### Crystals that contain antimony: volume per atom, density and formation energy

The table lists the volume per atom, density and formation energy of 10 crystals that contain antimony, calculated with LDA in VASP 6.6.1. No calculation is needed for the mean atomic mass, which follows from the formula.

| crystal | volume per atom (Å³) | mean atomic mass (u) | density (g/cm³) | formation energy (eV/atom) |
|---|---|---|---|---|
| AgSbI4 (P3m1) | 31.91 | 122.87 | 6.395 | -0.46 |
| BiSb3Se6 (R3m) | 25.91 | 104.81 | 6.716 | -0.28 |
| Al3GaSb4 (I-42m) | 28.56 | 79.71 | 4.635 | -0.13 |
| In6Sb5As (P3m1) | 32.64 | 114.39 | 5.819 | -0.09 |
| GeSb2Te2Se2 (Imm2) | 27.94 | 104.18 | 6.191 | -0.07 |
| SrMn2BiSb (P3m1) | 25.22 | 105.65 | 6.957 | 0.02 |
| Cu3Au3Sb2 (Pmm2) | 16.93 | 128.13 | 12.571 | 0.08 |
| In3Cu3Sb2 (Pmm2) | 20.48 | 97.33 | 7.893 | 0.12 |
| HgSb3 (Cu3Au type) | 25.36 | 141.47 | 9.264 | 0.23 |
| AlB2Sb3 (P3m1) | 20.86 | 68.98 | 5.491 | 0.37 |

The volume per atom and the formation energy tend to move in opposite directions: a larger volume per atom usually goes with a lower formation energy. In6Sb5As departs from this pattern relative to BiSb3Se6. Its volume per atom is larger, 32.64 Å³ against 25.91 Å³, while its formation energy is higher, -0.09 eV/atom against -0.28 eV/atom. Of all entries, In6Sb5As has the largest volume per atom (32.64 Å³) and Cu3Au3Sb2 the smallest (16.93 Å³).

Volumes from LDA are usually a little smaller than measured ones, so the densities are slightly too high.